**Results for films that contain oxygen: minimum direct gap, ionisation energy and mean nearest-neighbour distance**

We report the calculated minimum direct gap, ionisation energy and mean nearest-neighbour distance of 10 films that contain oxygen. All values come from PBEsol runs in CP2K.

| crystal | crystal structure | film | minimum direct gap (eV) | ionisation energy (eV) | mean nearest-neighbour distance (Å) |
|---|---|---|---|---|---|
| HfGeO4(100) | Cmmm | 6.5 Å | 1.5 | 8.02 | 1.8913 |
| ZrGeO4(001) | I4_1/a | 10.5 Å | 3.7 | 7.57 | 1.8510 |
| NbGaO4(010) | P2/c | 11.1 Å | 2.5 | 7.53 | 1.9012 |
| LaVO4(110) | I4_1/amd | 5.3 Å | 3.3 | 7.12 | 1.8242 |
| TaAlO4(001) | P2/c | 7.3 Å | 3.1 | 6.66 | 1.8693 |
| ZnCdO2(010) | Pmc2_1 | 6.0 Å | 1.0 | 6.18 | 1.9694 |
| LuScO3(001) | C2/m | 11.7 Å | 3.8 | 6.05 | 2.1010 |
| Ta2O5(010) | Cmmm | 19.7 Å | 2.1 | 5.63 | 1.9199 |
| Ba2SnO4(001) | – | 13 Å, Ba at the surface | 2.4 | 3.58 | 2.2743 |
| La2Zn2SbPO2(100) | – | 8 Å, P at the surface | 0.6 | 2.70 | 2.3757 |

A larger mean nearest-neighbour distance mostly goes with a lower ionisation energy. HfGeO4(100) departs from this trend: its mean nearest-neighbour distance of 1.8913 Å exceeds the 1.8242 Å of LaVO4(110), yet its ionisation energy of 8.02 eV is higher than the 7.12 eV of LaVO4(110). The largest mean nearest-neighbour distance belongs to La2Zn2SbPO2(100) (2.3757 Å), the smallest to LaVO4(110) (1.8242 Å).